Results for the effective electron mass, formation energy, density and maximum zone-centre phonon frequency without LO shift of crystals of space group Imm2

The table lists the effective electron mass, formation energy, density and maximum zone-centre phonon frequency without LO shift of 6 crystals of space group Imm2, calculated with PBEsol in VASP.

```
crystal,electron mass (mₑ),formation energy (eV/atom),density (g/cm³),"max. phonon at Γ, no LO shift (cm⁻¹)"
Al4GaSb5,0.16,-0.11,4.473,317.78
Ga5As3P2,0.06,-0.35,4.887,362.20
YScGaN3,0.34,-1.27,5.765,579.07
YScBN3,0.44,-0.94,4.456,675.72
HfTiPb2O6,0.85,-2.53,9.331,809.68
B3PN2,0.29,-0.63,3.309,992.33
```

Of the crystals listed, Al4GaSb5 had the highest formation energy (-0.11 eV/atom) and HfTiPb2O6 the lowest (-2.53 eV/atom). The data showed a general tendency for the effective electron mass to be smaller where the formation energy was higher. The comparison of Al4GaSb5 with Ga5As3P2 ran counter to this: a formation energy of -0.11 eV/atom against -0.35 eV/atom came with an effective electron mass of 0.16 mₑ against 0.06 mₑ, so the effective electron mass of Al4GaSb5 was larger. The 3 crystals that contain gallium had a mean formation energy of -0.58 eV/atom, compared with -1.37 eV/atom for the others.